I calculated the density, bulk modulus and Young's modulus for 8 crystals that contain titanium with PET-OMAD-S, using UPET, and list the results below.

| crystal | structure | density (g/cm³) | bulk modulus (GPa) | Young's modulus (GPa) |
|---|---|---|---|---|
| TiCdP2 | R3m | 4.22 | 41.9 | 39.9 |
| TiAl2Cu | R3m | 4.63 | 100.8 | 100.0 |
| TiTaGe2 | R-3m | 9.07 | 132.3 | 154.7 |
| TiTa4Ru5 | P4/mmm | 13.96 | 247.3 | 204.5 |
| ZrTi3Si2Ge2 | Pm | 5.74 | 135.0 | 205.4 |
| TiSn5N8 | F-43m | 6.98 | 185.1 | 254.4 |
| TiWN | P4/nmm | 11.52 | 215.5 | 256.1 |
| ZrHf2Ti2N5 | Imm2 | 9.54 | 247.8 | 357.1 |

Crystals with a higher bulk modulus mostly have a higher Young's modulus as well. TiTa4Ru5 goes against this. Its bulk modulus is higher than that of TiSn5N8 (247.3 GPa against 185.1 GPa), yet its Young's modulus is lower (204.5 GPa against 254.4 GPa). With bulk modulus values of 247.3 GPa and 247.8 GPa, TiTa4Ru5 and ZrHf2Ti2N5 are almost equal in this respect, yet their Young's modulus differs clearly: 204.5 GPa against 357.1 GPa. Among the 3 entries that contain nitrogen, the bulk modulus averages 216.1 GPa. The remaining crystals average 131.5 GPa.